Computed electron affinity, ionisation energy and band gap of films with (0001) faces

We calculated the electron affinity, ionisation energy and band gap of 10 films with (0001) faces with LDA, using Quantum ESPRESSO 7.5, and collected the results in the table below. We took structures that had already been relaxed with PBEsol.

| crystal | crystal structure | film | electron affinity (eV) | ionisation energy (eV) | band gap (eV) |
|---|---|---|---|---|---|
| Na3Sb(0001) | P6_3/mmc | 14.2 Å | 2.533 | 3.013 | 0.5 |
| Ge(0001) | P6_3/mmc | 6.6 Å, H-capped | 4.144 | 4.744 | 0.6 |
| Sb(0001) | R-3m | 3.7 Å | 4.415 | 5.310 | 0.9 |
| MgTiO3(0001) | – | 9 Å, Mg at the surface | 2.725 | 6.330 | 3.6 |
| Ge3N4(0001) | P6_3/m | 4.6 Å | 5.954 | 6.407 | 0.5 |
| Si3N4(0001) | P6_3/m | 5.8 Å | 4.165 | 6.483 | 2.3 |
| YOF(0001) | R-3m | 12.5 Å | 2.135 | 6.712 | 4.6 |
| Ga2O3(0001) | R-3c | 11.2 Å | 4.396 | 7.199 | 2.8 |
| Al2O3(0001) | R-3c | 6.5 Å | 2.373 | 7.438 | 5.1 |
| SiO2(0001) | P3_221 | 12.7 Å | 4.953 | 8.642 | 3.7 |

As a rule of thumb for this table, the larger the band gap, the higher the ionisation energy, although the trend is not strict. For Sb(0001) against Ge3N4(0001) it works the other way: the larger band gap belongs to Sb(0001) (0.9 eV against 0.5 eV), but the ionisation energy of Sb(0001) is lower (5.310 eV against 6.407 eV). The mean ionisation energy is 7.264 eV for the group of 5 crystals that contain oxygen, against 5.191 eV outside that group. Of all the crystals listed, SiO2(0001) has the highest ionisation energy at 8.642 eV, while Na3Sb(0001) has the lowest at 3.013 eV.